# Results for crystals that contain molybdenum: Grüneisen parameter, linear thermal expansion coefficient at 300 K and product of resistivity and mean free path

We consider 14 crystals that contain molybdenum. Their Grüneisen parameter, linear thermal expansion coefficient at 300 K and product of resistivity and mean free path were computed in VASP 6.6.1 at the PBEsol level and are listed below.

```
crystal,structure,Grüneisen parameter at 300 K,linear thermal expansion at 300 K (×10⁻⁶/K),resistivity × mean free path (×10⁻¹⁶ Ω m²)
W2Mo,I4/mmm,1.71,4.6,7.5
NbMo3,P4/mmm,1.60,5.1,7.5
VMoC2,P-3m1,1.81,6.0,7.3
Ta3Mo,Fm-3m,1.76,6.3,4.9
WMo,CsCl type,1.69,4.7,6.9
TaMo2,I4/mmm,1.55,4.8,8.7
MoSi2,I4/mmm,1.65,6.6,51.5
TiMo,Cmmm,1.71,7.8,5.3
RuMo,WC type,2.33,7.2,5.9
Ta2MoN3,P-6m2,1.78,5.0,12.2
TaMo3,Cmmm,1.61,5.0,8.4
PtMo,Pmma,2.24,6.5,9.1
NbMo,CsCl type,1.60,5.5,6.2
NbWMo2,Heusler,1.57,4.8,7.1
```

Of all entries, MoSi2 has the largest product of resistivity and mean free path (51.5 ×10⁻¹⁶ Ω m²). At the other end stands Ta3Mo, with 4.9 ×10⁻¹⁶ Ω m². Knowing the product of resistivity and mean free path of a crystal in this table does not tell us much about its linear thermal expansion coefficient at 300 K.